A table of maximum zone-centre phonon frequency without LO shift, volume per atom and bulk modulus for crystals that contain ruthenium

Calculations with PBE in GPAW provide the maximum zone-centre phonon frequency without LO shift, volume per atom and bulk modulus of the 6 crystals that contain ruthenium gathered in the table below.

| crystal | structure | max. phonon at Γ, no LO shift (cm⁻¹) | volume per atom (Å³) | bulk modulus (GPa) |
|---|---|---|---|---|
| TiTaRu2 | P4/mmm | 264.24 | 15.3 | 230.4 |
| NiRuGe2 | Pmn2_1 | 294.63 | 14.4 | 161.9 |
| RuOsAs4 | P2/m | 302.44 | 17.3 | 158.2 |
| Ru2P | antifluorite | 351.62 | 14.2 | 242.9 |
| RuAsP | Pmn2_1 | 437.65 | 15.9 | 167.5 |
| CoRuSi2 | P4/mmm | 445.52 | 11.8 | 232.1 |

A tendency can be seen between the two properties, in that a higher bulk modulus usually comes with a smaller volume per atom. A departure from this tendency is seen for TiTaRu2 and NiRuGe2. Of the two, TiTaRu2 has the higher bulk modulus, 230.4 GPa compared with 161.9 GPa, whereas its volume per atom, 15.3 Å³, is larger than the 14.4 Å³ of NiRuGe2. Although the bulk modulus of TiTaRu2 (230.4 GPa) is close to that of CoRuSi2 (232.1 GPa), the two are clearly apart in volume per atom, with 15.3 Å³ against 11.8 Å³. Volumes calculated with PBE tend to be slightly larger than measured, so the resulting densities are slightly too low.